## Table of ionisation energy and electron affinity for single layers

For 7 single layers, the table gives ionisation energy and electron affinity as calculated with PBE+D3(BJ) in VASP 6.6.1.

| crystal | ionisation energy (eV) | electron affinity (eV) |
|---|---|---|
| CaHBr | 6.858 | 2.62 |
| HfPtS4 | 5.984 | 5.13 |
| ZrSnS4 | 6.518 | 6.23 |
| Hf3TiSe8 | 5.299 | 5.22 |
| GaInTeSe | 5.456 | 4.15 |
| ZrPtSe4 | 4.982 | 4.87 |
| GeSnSe4 | 5.712 | 5.48 |

CaHBr has the highest ionisation energy, 6.858 eV, and ZrPtSe4 the lowest, 4.982 eV. The ionisation energy does not follow the electron affinity in any clear way here.